### The band gaps of crystals of two elements

The following table presents the band gaps of 15 crystals of two elements, as calculated with G0W0@PBE using VASP 6.6.1. All structures had already been relaxed with r2SCAN. The calculations here used those structures. Do not count the mean atomic mass among the results. You can work it out from the formula.

```
crystal	structure	band gap (eV)	mean atomic mass (u)
MgTe	zinc blende	3.6	75.95
VMo	CsCl type	0.0	73.45
HfO2	Pca2_1	6.0	70.16
CaSe	rock salt	3.8	59.52
ZrC	zinc blende	0.5	51.62
Ca2Ge	antifluorite	1.1	50.93
Si5Sn	P2_1/m	0.7	43.19
ZrO2	fluorite	4.7	41.07
ZrO2	P4_2/mnm	5.1	41.07
Si3Ge	P3m1	0.9	39.22
CrSi2	P6_222	0.5	36.06
Li3Sb	P6_3/mmc	1.1	35.65
TiAl3	Cu3Au type	0.0	32.20
NaS	P6_3/mmc	2.9	27.52
TiO2	P3_121	5.6	26.62
```

The mean band gap is 5.3 eV for the 4 crystals that contain oxygen. It is 1.4 eV for the others in the table. In this table, knowing the mean atomic mass of a crystal tells you little about its band gap. The two are not clearly linked.